# Calculated minimum direct gaps for crystals of space group P-3m1

Calculations with r2SCAN in GPAW supplied the minimum direct gaps shown for the 16 crystals of space group P-3m1 in this table. Structural relaxation was done separately, with PBEsol, prior to the calculations reported here. The column of mean atomic masses is derived from the formulas and is independent of the calculations.

```json
[
  {"crystal": "Al2GaN3", "minimum direct gap (eV)": 4.7, "mean atomic mass (u)": 27.62},
  {"crystal": "KTlCl2", "minimum direct gap (eV)": 4.1, "mean atomic mass (u)": 78.59},
  {"crystal": "KTlBr2", "minimum direct gap (eV)": 3.6, "mean atomic mass (u)": 100.82},
  {"crystal": "K2AgCl3", "minimum direct gap (eV)": 3.4, "mean atomic mass (u)": 48.74},
  {"crystal": "KTlI2", "minimum direct gap (eV)": 3.3, "mean atomic mass (u)": 124.32},
  {"crystal": "K2PtF6", "minimum direct gap (eV)": 3.1, "mean atomic mass (u)": 43.03},
  {"crystal": "AlGa2InO6", "minimum direct gap (eV)": 2.9, "mean atomic mass (u)": 37.72},
  {"crystal": "AlGaAg2O4", "minimum direct gap (eV)": 2.8, "mean atomic mass (u)": 47.06},
  {"crystal": "ScGaCu2O4", "minimum direct gap (eV)": 2.0, "mean atomic mass (u)": 38.22},
  {"crystal": "Cs2PdC2", "minimum direct gap (eV)": 1.9, "mean atomic mass (u)": 79.25},
  {"crystal": "ScInN2", "minimum direct gap (eV)": 1.6, "mean atomic mass (u)": 46.95},
  {"crystal": "BaCaLi2Sb2", "minimum direct gap (eV)": 1.0, "mean atomic mass (u)": 72.47},
  {"crystal": "Na2PdC2", "minimum direct gap (eV)": 1.0, "mean atomic mass (u)": 35.28},
  {"crystal": "Ag2AuCl3", "minimum direct gap (eV)": 0.8, "mean atomic mass (u)": 86.51},
  {"crystal": "Cd6SeS5", "minimum direct gap (eV)": 0.5, "mean atomic mass (u)": 76.14},
  {"crystal": "GePb2Se3", "minimum direct gap (eV)": 0.3, "mean atomic mass (u)": 120.66}
]
```

The largest minimum direct gap in the set belongs to Al2GaN3 (4.7 eV), and the smallest belongs to GePb2Se3 (0.3 eV). No consistent pattern links the mean atomic mass to the minimum direct gap among these crystals.